## Elemental crystals, heat capacity at 300 K and Debye temperature

Computed with LDA (Quantum ESPRESSO): heat capacity at 300 K and Debye temperature for 12 elemental crystals.

| crystal | structure | isobaric heat capacity at 300 K (J/(K·mol of atoms)) | elastic Debye temperature (K) |
|---|---|---|---|
| C | diamond | 6.12 | 2254 |
| Si | diamond | 19.91 | 631 |
| Ge | diamond | 23.14 | 356 |
| Ge | P4_2/mnm | 23.20 | 309 |
| Mo | bcc | 23.75 | 477 |
| Al | fcc | 23.85 | 466 |
| Mg | hcp | 24.47 | 398 |
| V | bcc | 24.50 | 284 |
| Ir | fcc | 24.79 | 457 |
| Nb | bcc | 25.00 | 190 |
| Au | fcc | 25.58 | 151 |
| Pb | fcc | 26.40 | 114 |

Where the Debye temperature is higher, the heat capacity at 300 K is mostly lower. Al breaks the pattern relative to Ge (diamond), with a higher Debye temperature (466 K vs 356 K) but a higher heat capacity at 300 K (23.85 J/(K·mol of atoms) vs 23.14 J/(K·mol of atoms)). The highest heat capacity at 300 K belongs to Pb (26.40 J/(K·mol of atoms)) and the lowest to C (6.12 J/(K·mol of atoms)).